# Computed electron affinity, minimum direct gap and ionisation energy across films with (010) faces

Calculations with revPBE, carried out in SIESTA, give the electron affinity, minimum direct gap and ionisation energy of the 9 films with (010) faces listed below. The crystal structures had been relaxed beforehand with PBE.

```
crystal	crystal structure	film	electron affinity (eV)	minimum direct gap (eV)	ionisation energy (eV)
Ta2O5(010)	Pmmn	19.7 Å	4.3	1.90	5.31
BaAu2PbO4(010)	C2/m	3.8 Å	4.4	0.64	5.05
Ga3AsP2(010)	Imm2	5.9 Å	4.6	1.00	4.99
Ti2SiTe6(010)	C2/m	7.3 Å	4.5	0.43	4.95
Mg2CdO3(010)	Immm	4.5 Å	3.0	1.80	4.78
HfO2(010)	P2_1/c	10.4 Å	1.1	2.18	3.33
BaAl2Si2(010)	Pnma	8.5 Å	2.8	0.55	3.26
YSc2N3(010)	Immm	9.4 Å	2.7	0.18	2.89
Cs2CuAgO2(010)	C2/m	5.9 Å	0.3	1.41	1.73
```

Among these crystals, the largest minimum direct gap belongs to HfO2(010) (2.18 eV) and the smallest minimum direct gap to YSc2N3(010) (0.18 eV). Judging from these values, minimum direct gap and ionisation energy are not related in any evident manner. The 5 crystals that contain oxygen have a mean minimum direct gap of 1.59 eV, the others one of 0.54 eV.